Computed change in volume per atom and distance to the site's neighbours of point defects in crystals that contain potassium

This table covers 8 point defects in crystals that contain potassium. Its columns show the change in volume per atom and distance to the site's neighbours. Each value is the result of a calculation with PET-MAD-S 1.6, done in UPET.

```
crystal,crystal structure,defect,change in volume (%),mean distance to neighbours (Å)
KNbO3,P4mm,"25% W, +2.25% biaxial strain in the (001) plane",-2.436,1.950
KCuF3,cubic perovskite,14.3% Au,4.930,2.206
K4BrCl3,R-3m,"Sr-doped, +1% biaxial strain in the (0001) plane, cell of 32 atoms",-0.502,2.930
RbK2Cl3,Immm,25% Ba,2.603,3.123
KLaSiS4,P2_1/m,"Ba-doped, cell of 28 atoms",2.489,3.156
K2Mg5Sn3,I4/mmm,20% Au,-2.287,3.172
KInSn,half-Heusler,"Pb-doped, cell of 24 atoms",0.935,3.263
KAu5,P6/mmm,"Rb-doped, cell of 36 atoms",0.499,3.573
```

At the top for change in volume per atom stands KCuF3 with 14.3% Au, with 4.930 %. At the bottom stands KNbO3 with 25% W, with −2.436 %. Knowing the distance to the site's neighbours of a crystal in this table tells you little about its change in volume per atom. Ba-doped KLaSiS4 and K2Mg5Sn3 with 20% Au nearly match in distance to the site's neighbours (3.156 Å and 3.172 Å). Their change in volume per atom values, 2.489 % and −2.287 %, are far apart.